The following table contains calculated values of the density of states near the Fermi level and work function for 16 films that contain nickel. The calculations were carried out in VASP with PBE. Prior to these calculations, all structures were relaxed with PBEsol.

\begin{tabular}{lrrrr}
\hline
crystal & crystal structure & film & DOS within 0.2 eV of the Fermi level (states/eV per atom) & work function (eV) \\
\hline
NiGe(001) & Pnma & 11.5 Å & 0.46 & 4.357 \\
CoNiSi2Ge2(11-20) & R-3m & 5.8 Å & 0.64 & 4.710 \\
Be3Ni(100) & I4/mmm & 4.7 Å & 0.39 & 4.634 \\
NiB(001) & Cmcm & 10.4 Å & 0.29 & 5.199 \\
NiMo3(111) & Cu3Au type & 8.8 Å & 1.24 & 4.766 \\
NiPdSi2(100) & Pmn2\_1 & 10.2 Å & 0.38 & 4.691 \\
NiRuGe4(11-20) & R-3m & 6.1 Å & 0.50 & 4.496 \\
Ni4Mo(001) & I4/m & 5.3 Å & 1.12 & 4.684 \\
HfNiSi2(100) & Pmn2\_1 & 7.7 Å & 0.38 & 4.118 \\
MgNi(110) & CsCl type & 6.4 Å & 0.52 & 4.105 \\
Co2NiSi6(100) & I4/mmm & 7.5 Å & 0.53 & 5.003 \\
NiPtGe(010) & Pmmn & 11.0 Å & 0.60 & 4.898 \\
NiPt3(001) & C2/c & 8.9 Å & 1.62 & 5.533 \\
TiNiSi4(11-20) & R-3m & 9.1 Å & 0.42 & 4.616 \\
FeNiB2(010) & – & 9 Å, Fe at the surface & 0.46 & 5.206 \\
Fe2CoNi3B6(010) & – & 9 Å, Co at the surface & 0.49 & 5.108 \\
\hline
\end{tabular}

No consistent connection is found between the work function and the density of states near the Fermi level of the crystals listed. The lowest density of states near the Fermi level is obtained for NiB(001), with 0.29 states/eV per atom, and the highest for NiPt3(001), with 1.62 states/eV per atom.